On the band gaps of crystals that contain sulfur

For 15 crystals that contain sulfur we list here the band gaps, which were obtained from calculations with LDA, carried out in CP2K 2026.2. It should be said that the structures were not relaxed in these calculations but had been relaxed beforehand with r2SCAN. The mean atomic mass is listed alongside the calculated values, although it follows simply from the composition given by the formula. With LDA, the calculated band gaps usually fall below the measured values.

```
crystal    structure  mean atomic mass (u)  band gap (eV)
Na4ZnCdS4       I222                  39.8          1.802
ZrTi3S8         C222                  40.9          0.000
TiCrCuS4        Imma                  41.7          0.000
Mg3Se2S        P-3m1                  43.8          1.596
ScAsS2          C2/c                  46.0          0.000
CaYCu3S4       P-43m                  49.8          1.073
MgSnS2        P4/mmm                  51.8          0.000
YCuS2           Pnma                  54.1          1.004
Cu3SbS4        I-42m                  55.1          0.000
Al3Te2S        P-3m1                  61.4          0.000
LaSO            Cmce                  62.3          1.348
InAgS2        Pna2_1                  71.7          0.272
Zn4TeSe2S       Amm2                  72.4          0.422
Zn4TeSe2S       Pmm2                  72.4          0.757
Cd5Se4S         Immm                  91.0          0.000
```

If one sets the mean atomic mass against the band gap, no consistent pattern emerges for these crystals.